For 8 films with (11-20) faces, the table gives the band gap, ionisation energy and electron affinity as calculated with r2SCAN+D3(BJ)-ATM in the unnamed plane-wave code. The crystal structures had been relaxed beforehand with r2SCAN.

| crystal | crystal structure | film | band gap (eV) | ionisation energy (eV) | electron affinity (eV) |
|---|---|---|---|---|---|
| LiNbO2(11-20) | P6_3/mmc | 4.3 Å | 0.22 | 2.97 | 2.75 |
| Zn4SeS3(11-20) | P3m1 | 9.6 Å | 2.87 | 6.20 | 3.32 |
| AlGa2AsP2(11-20) | P3m1 | 3.9 Å | 2.23 | 5.87 | 3.64 |
| Cd3Hg2Se2S3(11-20) | R3m | 4.3 Å | 1.91 | 5.87 | 3.96 |
| AlGa4As5(11-20) | R3m | 8.0 Å | 1.34 | 5.31 | 3.97 |
| ZnCdSe2(11-20) | P3m1 | 12.4 Å | 1.92 | 5.97 | 4.05 |
| TiO2(11-20) | P6_222 | 9.5 Å | 3.40 | 7.56 | 4.16 |
| GaInS3(11-20) | R3c | 12.7 Å | 1.83 | 6.93 | 5.10 |

As a tendency, the electron affinity is larger in those crystals whose ionisation energy is higher. Compare Zn4SeS3(11-20) and AlGa4As5(11-20): the first has the higher ionisation energy, 6.20 eV against 5.31 eV, but its electron affinity is smaller, 3.32 eV against 3.97 eV. Among the crystals, 3 contain gallium. Their electron affinities average 4.24 eV, those of the others 3.65 eV.